### Computed minimum direct gaps of crystals that contain tantalum

The table below lists the minimum direct gaps of 10 crystals that contain tantalum, calculated with HSE06 in the unnamed code. The crystal structures used here had been relaxed beforehand with r2SCAN. The column of mean atomic masses is derived from the formulas and is independent of the calculations.

| crystal | mean atomic mass (u) | minimum direct gap (eV) |
|---|---|---|
| ScTaO4 (P2/c) | 48 | 5.834 |
| Li3TaO4 (Pmn2_1) | 33 | 7.247 |
| LuTaO4 (C2/c) | 70 | 5.897 |
| Ba2LaTaO6 (R-3) | 69 | 5.277 |
| TaNbSb2O10 (Pm) | 48 | 3.753 |
| ScTaO4 (C2/c) | 48 | 5.575 |
| TaSbO5 (Cmmm) | 55 | 2.253 |
| ScTa3O9 (Pnma) | 56 | 4.222 |
| Ca2TaAlO6 (Fm-3m) | 38 | 5.209 |
| KTaO3 (R-3) | 54 | 6.355 |

No crystal here exceeds Li3TaO4 in minimum direct gap, and none falls below TaSbO5, whose value of 2.253 eV compares with 7.247 eV for Li3TaO4. Whatever the mean atomic mass, the minimum direct gap varies without any evident dependence on it in this set. With a mean atomic mass of 55 u for TaSbO5 and 54 u for KTaO3, the two are close in this respect, whereas the minimum direct gap is 2.253 eV for TaSbO5 and 6.355 eV for KTaO3.

Not all of the crystals listed here are necessarily accessible in practice, since calculations of this kind do not settle that question, and some exist only on paper.